Below are 12 crystals of three elements with their elastic constant C13, elastic constant C33, density and elastic constant C11, each calculated in UPET using PET-OMat-S.

```
crystal   structure  C13 (GPa)  C33 (GPa)  density (g/cm³)  C11 (GPa)
BaPtS3     P6_3/mmc         16       86.6            5.817         79
NiCu2Pt      P4/mmm        156      224.3           12.587        228
SiGe5N8         I-4        149      280.6            5.276        281
CoNi4Pd5      P-6m2        126      287.1           10.295        262
FeCoB2        I-4m2        182      505.1            7.164        392
VWN2       P6_3/mmc        183      812.0           11.572        651
Li6CS         P-6m2          4       99.0            1.447         63
Al3As8P3        P-6         22       54.8            3.505         18
Ta2NbP3       P-3m1        149      233.5            9.309        268
HfTi5Ge4       P4/m         79      183.0            7.052        261
FeCo6Pt      P4/mmm        106      206.8           10.805        206
W3Mo2N5       P-6m2        255      580.3           13.117        576
```

- A higher elastic constant C13 mostly goes with a higher density.
- Exceptions exist, among them FeCoB2 and FeCo6Pt. The elastic constant C13 of FeCoB2 is higher (182 GPa versus 106 GPa), while its density is lower (7.164 g/cm³ versus 10.805 g/cm³).
- A further exception involves SiGe5N8 and HfTi5Ge4. Of the two, SiGe5N8 has the higher elastic constant C13 (149 GPa versus 79 GPa) and yet the lower density (5.276 g/cm³ versus 7.052 g/cm³).
- Of all entries, Li6CS shows the lowest density, 1.447 g/cm³, and W3Mo2N5 the highest density, 13.117 g/cm³.